# Films with (010) faces: mean nearest-neighbour distance and surface energy

This update covers 8 films with (010) faces, with the mean nearest-neighbour distance and surface energy of each calculated with PET-MAD-S 1.6 in UPET.

| crystal | crystal structure | film | mean nearest-neighbour distance (Å) | surface energy (J/m²) |
|---|---|---|---|---|
| Sn2Sb2Te4Se(010) | Cm | 6.1 Å | 2.80 | 0.10 |
| BaPb(010) | Cmcm | 19.4 Å | 3.42 | 0.29 |
| GaIn3Sb4(010) | Cm | 9.2 Å | 2.73 | 0.47 |
| PtSi(010) | Pnma | 7.2 Å | 2.37 | 1.60 |
| RhWS2O2(010) | Cmmm | 4.0 Å | 2.12 | 1.68 |
| AlGa3InAs5(010) | Imm2 | 8.1 Å | 2.46 | 0.66 |
| W2MoSi3Ge3(010) | Cm | 9.3 Å | 2.56 | 1.80 |
| InSe(010) | Pnnm | 22.2 Å | 2.67 | 0.78 |

Where the mean nearest-neighbour distance is larger, the surface energy is usually lower. W2MoSi3Ge3(010) and PtSi(010) go against this. The mean nearest-neighbour distance of W2MoSi3Ge3(010) is larger (2.56 Å versus 2.37 Å), but its surface energy, 1.80 J/m², is higher than the 1.60 J/m² of PtSi(010). At the top end of the mean nearest-neighbour distance column is BaPb(010) (3.42 Å), and at the bottom end is RhWS2O2(010) (2.12 Å).